For 16 crystals of 5 elements I have computed the mean nearest-neighbour distance and formation energy with MACE-MPA-0, using MACE. The results are collected in the table below. The mean atomic mass is derived from the formula of each crystal and not from the calculations.

| crystal | structure | mean nearest-neighbour distance (Å) | mean atomic mass (u) | formation energy (eV/atom) |
|---|---|---|---|---|
| ZrAlIn2BO6 | R3m | 1.862 | 41 | -2.2663 |
| HfSi2GePb2N8 | Cm | 1.928 | 60 | -0.0785 |
| Mg2Al2GaInO8 | Pm | 1.943 | 30 | -2.5785 |
| MgZn5Al3GaO12 | Cm | 1.949 | 32 | -2.1967 |
| Ca4AlGa3Si4H4 | P3m1 | 2.090 | 32 | -0.4193 |
| SrCaTiPbO6 | I-4 | 2.109 | 48 | -2.5352 |
| HfTi2Nb3CN5 | Cm | 2.121 | 53 | -1.3141 |
| SrTiSnPbO6 | P4_2/mmc | 2.157 | 56 | -2.3958 |
| KNaTaNbO6 | F-43m | 2.172 | 43 | -2.6885 |
| Sr3ZrHfSnO9 | Amm2 | 2.201 | 53 | -3.0761 |
| BaSrZrHfO6 | P4_2/m | 2.230 | 59 | -3.4510 |
| BaSr2Hf4PbO12 | I4/mmm | 2.240 | 71 | -3.3229 |
| Al2InBSb2As2 | Pmm2 | 2.406 | 72 | 0.0103 |
| La4MnFeRu2Si4 | I-42m | 2.622 | 82 | -0.6647 |
| Mn2Cd2AsPI2 | P3m1 | 2.741 | 87 | -0.1153 |
| CsRbHgPdI6 | P4_2/mmc | 3.007 | 129 | -0.9070 |

On the whole, crystals with a larger mean nearest-neighbour distance also have a higher mean atomic mass, although the rule is not without exceptions. I note an exception in KNaTaNbO6 and HfSi2GePb2N8. Although KNaTaNbO6 has a larger mean nearest-neighbour distance (2.172 Å) than HfSi2GePb2N8 (1.928 Å), its mean atomic mass of 43 u is lower than the 60 u found for HfSi2GePb2N8. No crystal in the table exceeds CsRbHgPdI6 in mean nearest-neighbour distance (3.007 Å), and none falls below ZrAlIn2BO6 (1.862 Å).